Computed effective hole mass and formation energy of crystals of space group R3 that contain oxygen

We calculated the effective hole mass and formation energy of 6 crystals of space group R3 that contain oxygen with PBEsol in GPAW. The table gives the values.

```
crystal     hole mass (mₑ)  formation energy (eV/atom)
HfZn2SiO6             1.26                      -2.391
In3BiO6               2.23                      -1.507
Al3BiO6               1.68                      -2.484
AlInO3                2.08                      -2.243
ScAlSnPbO6            1.80                      -2.328
HfZnCdSnO6            2.12                      -2.056
```

The formation energy ranged from -2.484 eV/atom for Al3BiO6 to -1.507 eV/atom for In3BiO6, so these two crystals had the lowest and the highest formation energy in the set. A larger effective hole mass tended to go with a higher formation energy in this set. Al3BiO6 did not follow this tendency. Its effective hole mass was larger than that of HfZn2SiO6 (1.68 mₑ against 1.26 mₑ), yet its formation energy was lower, at -2.484 eV/atom against -2.391 eV/atom. Splitting the table gave a mean formation energy of -2.352 eV/atom for the 3 crystals that contain aluminium and of -1.985 eV/atom for the rest.